Maximum shift of a host atom and density of states near the Fermi level for a set of point defects in crystals that contain nitrogen

The following table gives the calculated maximum shift of a host atom and density of states near the Fermi level for each of 10 point defects in crystals that contain nitrogen. All values were obtained with PBEsol in VASP.

| crystal | crystal structure | defect | max. shift of a host atom (Å) | DOS within 0.4 eV of the Fermi level (states/eV per atom) |
|---|---|---|---|---|
| Nb2N | P-31m | N vacancy (site 1 of 2), cell of 26 atoms | 0.019 | 0.52 |
| Zr4N3 | R3m | N vacancy (site 1 of 3), cell of 27 atoms | 0.061 | 0.51 |
| Zr2N | P4_2/mnm | O interstitial, cell of 25 atoms | 0.209 | 0.49 |
| TaNbN | P31m | N vacancy (site 2 of 2), cell of 26 atoms | 0.036 | 0.46 |
| ZrTi2N3 | P-3m1 | N vacancy (next to 3 Ti and 3 Zr), cell of 23 atoms | 0.078 | 0.41 |
| ZrHfTiN3 | P3m1 | N vacancy (next to 3 Ti and 3 Zr), cell of 23 atoms | 0.098 | 0.38 |
| HfNbCN | R3m | C vacancy, cell of 27 atoms | 0.105 | 0.36 |
| Hf3CN2 | P2_1/m | C interstitial, cell of 25 atoms | 1.330 | 0.21 |
| TaNbIn2N4 | P-6m2 | In-on-Nb antisite, cell of 32 atoms | 0.099 | 0.21 |
| In2PN | R3m | H interstitial, cell of 29 atoms | 0.688 | 0.11 |

Among these crystals, the C interstitial in Hf3CN2 has the largest maximum shift of a host atom and the N vacancy in Nb2N the smallest. In most cases, the crystals whose density of states near the Fermi level is higher are those whose maximum shift of a host atom is smaller. The tendency does not hold in every case. Compare the O interstitial in Zr2N and the N vacancy in ZrHfTiN3: the former has the higher density of states near the Fermi level (0.49 states/eV per atom against 0.38 states/eV per atom), but its maximum shift of a host atom is larger (0.209 Å against 0.098 Å).